Bulk modulus, volume per atom and shear modulus for crystals that contain lead

Calculated values (PBEsol, VASP 6.6.1) of the bulk modulus, volume per atom and shear modulus are tabulated for 9 crystals that contain lead.

| crystal | structure | bulk modulus (GPa) | volume per atom (Å³) | shear modulus (GPa) |
|---|---|---|---|---|
| CaMo2PbO8 | I-4 | 77.3 | 13.78 | 30.9 |
| PbCN2 | R-3m | 64.2 | 16.98 | 18.7 |
| AgPb | P4/mmm | 66.8 | 22.87 | 7.5 |
| Cd3Pb | Cu3Au type | 52.8 | 23.74 | 9.8 |
| InCuPb2 | P4/mmm | 56.6 | 24.01 | 9.5 |
| MgPb3S4 | Pm-3m | 62.0 | 24.11 | 34.5 |
| BaCa2PbO | P4/mmm | 48.3 | 26.04 | 32.8 |
| MgSnPbTe3 | P3m1 | 47.0 | 30.22 | 24.4 |
| KPbCl3 | cubic perovskite | 24.9 | 35.00 | 8.7 |

As a rule, the bulk modulus falls as the volume per atom rises in this table. Against the tendency, the bulk modulus of MgPb3S4 is higher than that of Cd3Pb (62.0 GPa against 52.8 GPa), although MgPb3S4 has the larger volume per atom (24.11 Å³ against 23.74 Å³). The largest volume per atom in the table is found for KPbCl3 (35.00 Å³), the smallest for CaMo2PbO8 (13.78 Å³).